**Calculated mean nearest-neighbour distance and density of states near the Fermi level of crystals that contain titanium**

Listed below are the mean nearest-neighbour distance and density of states near the Fermi level of 10 crystals that contain titanium, as calculated with PBE using ABINIT. The mean atomic mass depends only on the chemical formula and is therefore not a result of the calculations.

| crystal | mean nearest-neighbour distance (Å) | mean atomic mass (u) | DOS within 0.2 eV of the Fermi level (states/eV per atom) |
|---|---|---|---|
| LuTi5 (P6/mmm) | 2.78 | 69.1 | 2.0 |
| TiAl2 (Fddd) | 2.73 | 33.9 | 1.2 |
| TiS (R-3m) | 2.43 | 40.0 | 0.8 |
| Zr3Ti3In2C2 (P-4m2) | 2.37 | 67.1 | 0.7 |
| TiAlWC (R3m) | 2.28 | 67.7 | 0.6 |
| Ti2ZnN2 (P4mm) | 1.99 | 37.8 | 0.5 |
| Ti4ZnSiC2 (P-6m2) | 2.28 | 38.6 | 0.5 |
| Ti4ZnSnC2 (P-6m2) | 2.33 | 49.9 | 0.5 |
| Ti2CS (P6_3/mmc) | 2.25 | 35.0 | 0.3 |
| Hf2TiC3 (P-3m1) | 2.27 | 73.5 | 0.1 |

- The mean nearest-neighbour distance is largest for LuTi5 (2.78 Å) and smallest for Ti2ZnN2 (1.99 Å).
- The densities of states near the Fermi level and mean nearest-neighbour distances in the table are broadly correlated: crystals with a higher density of states near the Fermi level mostly show a larger mean nearest-neighbour distance.
- One deviation from the trend is found when Ti2ZnN2 is compared with Hf2TiC3: with a higher density of states near the Fermi level (0.5 states/eV per atom against 0.1 states/eV per atom), Ti2ZnN2 nevertheless has a mean nearest-neighbour distance that is smaller (1.99 Å against 2.27 Å).